# Calculated maximum zone-centre phonon frequency without LO shift, Young's modulus and elastic constant C12 of crystals with the half-Heusler structure

For 14 crystals with the half-Heusler structure, the table shows maximum zone-centre phonon frequency without LO shift, Young's modulus and elastic constant C12. These are results of r2SCAN calculations run in the unnamed plane-wave code.

```json
[
  {"crystal": "VCoSi", "max. phonon at Γ, no LO shift (cm⁻¹)": 372.62, "Young's modulus (GPa)": 298.6, "C12 (GPa)": 135},
  {"crystal": "RuWSi", "max. phonon at Γ, no LO shift (cm⁻¹)": 314.55, "Young's modulus (GPa)": 239.3, "C12 (GPa)": 199},
  {"crystal": "TaNiSi", "max. phonon at Γ, no LO shift (cm⁻¹)": 306.26, "Young's modulus (GPa)": 216.3, "C12 (GPa)": 150},
  {"crystal": "NbNiSi", "max. phonon at Γ, no LO shift (cm⁻¹)": 302.25, "Young's modulus (GPa)": 207.4, "C12 (GPa)": 141},
  {"crystal": "TiPtSi", "max. phonon at Γ, no LO shift (cm⁻¹)": 294.30, "Young's modulus (GPa)": 203.3, "C12 (GPa)": 144},
  {"crystal": "ZrPtSi", "max. phonon at Γ, no LO shift (cm⁻¹)": 263.52, "Young's modulus (GPa)": 183.1, "C12 (GPa)": 128},
  {"crystal": "NbRuSi", "max. phonon at Γ, no LO shift (cm⁻¹)": 259.73, "Young's modulus (GPa)": 152.8, "C12 (GPa)": 168},
  {"crystal": "LuPtBi", "max. phonon at Γ, no LO shift (cm⁻¹)": 126.89, "Young's modulus (GPa)": 119.7, "C12 (GPa)": 74},
  {"crystal": "VFeBi", "max. phonon at Γ, no LO shift (cm⁻¹)": 252.46, "Young's modulus (GPa)": 95.9, "C12 (GPa)": 95},
  {"crystal": "CaMgGe", "max. phonon at Γ, no LO shift (cm⁻¹)": 228.17, "Young's modulus (GPa)": 77.2, "C12 (GPa)": 16},
  {"crystal": "CuAgPt", "max. phonon at Γ, no LO shift (cm⁻¹)": 221.85, "Young's modulus (GPa)": 76.2, "C12 (GPa)": 117},
  {"crystal": "CuAgSn", "max. phonon at Γ, no LO shift (cm⁻¹)": 182.03, "Young's modulus (GPa)": 64.5, "C12 (GPa)": 73},
  {"crystal": "NiRuSi", "max. phonon at Γ, no LO shift (cm⁻¹)": 292.09, "Young's modulus (GPa)": 24.1, "C12 (GPa)": 200},
  {"crystal": "AlCuRh", "max. phonon at Γ, no LO shift (cm⁻¹)": 281.70, "Young's modulus (GPa)": 15.5, "C12 (GPa)": 145}
]
```

Crystals with a higher maximum zone-centre phonon frequency without LO shift mostly have a higher elastic constant C12 as well. One exception: VCoSi has a higher maximum zone-centre phonon frequency without LO shift than NbRuSi, 372.62 cm⁻¹ against 259.73 cm⁻¹, but a lower elastic constant C12, 135 GPa against 168 GPa. A further exception is TaNiSi against NiRuSi. Its maximum zone-centre phonon frequency without LO shift is higher, 306.26 cm⁻¹ to 292.09 cm⁻¹, but its elastic constant C12, 150 GPa, is lower than the 200 GPa of NiRuSi. VCoSi has the highest maximum zone-centre phonon frequency without LO shift in the table, at 372.62 cm⁻¹, and LuPtBi the lowest, at 126.89 cm⁻¹.